### Mean nearest-neighbour distance and elastic constant C12 of crystals of two elements

The mean nearest-neighbour distance and elastic constant C12 of 14 crystals of two elements are given below. Each value is a calculated result. The calculations used rev-vdW-DF2 in CP2K.

```
crystal               mean nearest-neighbour distance (Å)  C12 (GPa)
BaAl2 (cubic Laves)                                3.1949      23.01
Ti2Si (R-3m)                                       2.4716      91.94
WSe2 (P6_3/mmc)                                    2.5527      38.10
SrTe (rock salt)                                   3.3442       9.58
Sb2Se3 (R-3m)                                      2.8863      23.51
PbTe (rock salt)                                   3.3009       5.05
IrPb (NiAs type)                                   2.8150      80.72
WO3 (P4/nmm)                                       1.8273     198.22
HgCl (I4/mmm)                                      2.4930      18.26
SnSe2 (CdI2 type)                                  2.7767      26.76
Rb2Te (antifluorite)                               3.6904       8.55
Au3N (ReO3 type)                                   2.1478      69.51
TaAs (I4_1md)                                      2.6209     153.18
PtPb (NiAs type)                                   2.8434      75.43
```

The elastic constant C12 ranges from 5.05 GPa to 198.22 GPa. The low end is PbTe. The high end is WO3. Crystals with a higher elastic constant C12 mostly have a smaller mean nearest-neighbour distance. This is a tendency, not a strict rule. PtPb and HgCl go against this tendency. PtPb has the higher elastic constant C12, 75.43 GPa against 18.26 GPa. Yet its mean nearest-neighbour distance is larger, 2.8434 Å against 2.4930 Å. The 3 crystals that contain tellurium have a mean elastic constant C12 of 7.73 GPa. The remaining crystals average 72.60 GPa.